## Table of maximum gap near the Fermi level and maximum atomic spin moment for point defects in crystals that contain selenium

Below are calculated maximum gap near the Fermi level and maximum atomic spin moment for 9 point defects in crystals that contain selenium. Method: PBEsol, program: SIESTA 5.4.2.

```
crystal	crystal structure	defect	max. gap near the Fermi level (eV)	max. spin moment of an atom (μB)
La2SeO2	P-3m1	La vacancy, cell of 29 atoms	2.2	0.20
W2MoSe3S3	–	Br-doped, sheet, cell of 27 atoms	1.4	0.35
SrSe	I4/mmm	H interstitial, +3% biaxial strain in the (001) plane, cell of 33 atoms	1.4	0.41
Se3S	P3_121	I-doped, cell of 36 atoms	0.2	0.44
MgZnSe2	R3m	7.14% P	1.5	0.46
Zn2SeS	R3m	Sb-doped, cell of 28 atoms	1.2	0.53
K3SbSe4	R3c	P-doped, cell of 32 atoms	0.9	0.65
LiIn2CuSe4	I-4	12.5% Ti	0.8	0.82
MoSeS	–	Mo-on-Se antisite, sheet, cell of 36 atoms	0.6	1.76
```

There is a rough inverse trend. A larger maximum gap near the Fermi level usually comes with a smaller maximum atomic spin moment. P-doped K3SbSe4 and I-doped Se3S go against this. P-doped K3SbSe4 has the larger maximum gap near the Fermi level of the two (0.9 eV against 0.2 eV), yet its maximum atomic spin moment is larger: 0.65 μB against 0.44 μB.

Splitting the table: 4 crystals contain sulfur, and their mean maximum gap near the Fermi level is 0.8 eV, against 1.4 eV for the remaining ones. The largest maximum gap near the Fermi level belongs to the La vacancy in La2SeO2 (2.2 eV), the smallest to I-doped Se3S (0.2 eV).